## Computed values of formation energy and longitudinal speed of sound for crystals that contain manganese

Below are 8 crystals that contain manganese with their formation energy and longitudinal speed of sound. All values are calculated, with PET-OMat-S in UPET.

| crystal | formation energy (eV/atom) | longitudinal speed of sound (km/s) |
|---|---|---|
| MnFeCo (P3m1) | 0.070 | 6.223 |
| MnGa4Ir3 (Im-3m) | -0.291 | 4.266 |
| Mn2Ni9Pt (P4/mmm) | -0.100 | 5.478 |
| TiMn2Co4Sb (P4/mmm) | -0.201 | 5.660 |
| Y4MnFe3Si4 (P-4m2) | -0.628 | 5.263 |
| MnZnPd2 (Pmmm) | -0.405 | 4.541 |
| MnFe2Co2Ni7 (Pmmm) | -0.071 | 5.822 |
| MnPbS2 (C2/m) | -0.488 | 3.962 |

Where the longitudinal speed of sound is higher, the formation energy tends to be higher too. The tendency does not hold for Y4MnFe3Si4 and MnGa4Ir3. The longitudinal speed of sound of Y4MnFe3Si4 is higher (5.263 km/s against 4.266 km/s), but its formation energy (-0.628 eV/atom) is lower than that of MnGa4Ir3 (-0.291 eV/atom). A mean formation energy of -0.067 eV/atom is found for the 3 crystals that contain cobalt, against -0.382 eV/atom for the remaining ones. Of the crystals listed, MnFeCo has the highest formation energy (0.070 eV/atom) and Y4MnFe3Si4 the lowest formation energy (-0.628 eV/atom).